We consider 10 point defects in crystals that contain oxygen. For each of them, maximum atomic spin moment and gap between filled and empty levels were calculated with rSCAN, using VASP. Before these calculations, all structures had been relaxed with r2SCAN.

| crystal | crystal structure | defect | max. spin moment of an atom (μB) | gap between filled and empty levels (eV) |
|---|---|---|---|---|
| WMoO6 | P4cc | N-doped, cell of 32 atoms | 0.54 | 0.000 |
| K2TaNbO6 | Fm-3m | Nb vacancy, cell of 39 atoms | 0.53 | 0.000 |
| ScAl2GaO6 | R3 | Al vacancy (site 1 of 2), cell of 39 atoms | 0.50 | 0.113 |
| Ca4As2O | I4/mmm | 10% Sn | 0.38 | 0.089 |
| YV2InO8 | I-4 | V vacancy (site 2 of 2), cell of 23 atoms | 0.90 | 0.000 |
| BiVO4 | I4_1/a | Zr-doped, cell of 24 atoms | 0.86 | 0.196 |
| LaYO3 | P3m1 | La vacancy, cell of 29 atoms | 0.26 | 0.000 |
| Sr2In2O5 | Ima2 | P-doped, cell of 36 atoms | 0.37 | 0.524 |
| TiVO3 | R3c | 12.5% Pb | 2.35 | 0.250 |
| SiO2 | P3_221 | Ga-doped, cell of 27 atoms | 0.20 | 0.000 |

Does the maximum atomic spin moment follow the gap between filled and empty levels? For these crystals, no clear pattern emerges.